# Calculated lattice parameter a and density for crystals of space group Pm-3m that contain oxygen

The lattice parameter a and density in this table come from LDA calculations in SIESTA and cover 9 crystals of space group Pm-3m that contain oxygen. The mean atomic mass needs no calculation and follows directly from each formula. Volumes from LDA usually sit slightly below measured values, so the densities sit slightly above.

| crystal | mean atomic mass (u) | a (Å) | density (g/cm³) |
|---|---|---|---|
| Li3BrO | 23.34 | 3.900 | 3.27 |
| Mg3CdO4 | 31.17 | 4.364 | 4.98 |
| Cd3HgO4 | 75.23 | 4.685 | 9.72 |
| Ca3SnO | 50.99 | 4.710 | 4.05 |
| Ca3PbO | 68.69 | 4.734 | 5.37 |
| SrCd3O4 | 61.11 | 4.759 | 7.53 |
| Sr3CaO4 | 45.87 | 4.999 | 4.88 |
| Sr3PbO | 97.21 | 5.052 | 6.26 |
| Ba3PbO | 127.04 | 5.364 | 6.83 |

As a rule, the larger the lattice parameter a, the higher the mean atomic mass, although the trend is not strict. Sr3CaO4 does not fit the trend. Compared with Cd3HgO4, its lattice parameter a is larger (4.999 Å against 4.685 Å), while its mean atomic mass is lower (45.87 u against 75.23 u). Ca3PbO 4.734 Å, Sr3PbO 5.052 Å, Ba3PbO 5.364 Å: replacing one element by heavier members of its group raises the lattice parameter a at every step.